The table lists 10 crystals that contain oxygen with their density and maximum atomic spin moment, calculated with r2SCAN in VASP 6.6.1.

```
crystal,structure,density (g/cm³),max. spin moment of an atom (μB)
VIrO4,Cmmm,8.226,1.0
ScFeBi2O6,R-3,7.749,4.1
BaHfFe2O6,P4/mmm,7.684,3.5
HfVO4,P2_12_12,7.412,1.1
Ba2TiRuO6,Fm-3m,6.735,1.4
CaNbFePbO6,F-43m,6.556,4.1
LaAl2FeO6,P4/mmm,5.663,4.0
Mn3MoO6,R-3,5.124,4.4
HfVO4,Pmc2_1,4.554,1.0
VO2,Fd-3m,4.082,1.0
```

Averaged over the 4 crystals that contain vanadium, the maximum atomic spin moment is 1.0 μB. For the remaining crystals the mean is 3.6 μB. No clear link between maximum atomic spin moment and density can be seen in these values.